Below are band gap and electron affinity of 10 films with (010) faces, all computed with rev-vdW-DF2 in CP2K. Structural relaxation used a different method, r2SCAN.

```
crystal         crystal structure    film  band gap (eV)  electron affinity (eV)
RuPSe(010)                 P2_1/c   5.9 Å          0.224                    4.86
GaIn2AsP2(010)               Imm2  18.4 Å          0.644                    4.44
Sr3As4(010)                  Fdd2   4.4 Å          1.048                    2.49
BaTiAg2S4(010)               I222  10.5 Å          0.790                    4.82
GaAlN2(010)                    Cm   7.9 Å          2.164                    3.69
Al2GaAsP2(010)               Imm2   5.9 Å          0.434                    5.20
ScAl5N6(010)                 C2/m  13.2 Å          0.989                    3.84
MgSiN2(010)                Pna2_1  16.2 Å          3.002                    2.74
AlGa3PN3(010)                  Cm   6.7 Å          1.550                    3.98
Sc3In2N5(010)                Immm   6.8 Å          1.237                    3.02
```

Crystals with a larger band gap mostly have a smaller electron affinity. Compare GaAlN2(010) with Sr3As4(010). With 2.164 eV, GaAlN2(010) has the larger band gap (against 1.048 eV), yet its electron affinity of 3.69 eV is larger than the 2.49 eV of Sr3As4(010).

Of all entries, MgSiN2(010) has the largest band gap (3.002 eV) and RuPSe(010) the smallest (0.224 eV). The 5 crystals that contain nitrogen have a mean band gap of 1.788 eV. The others average 0.628 eV.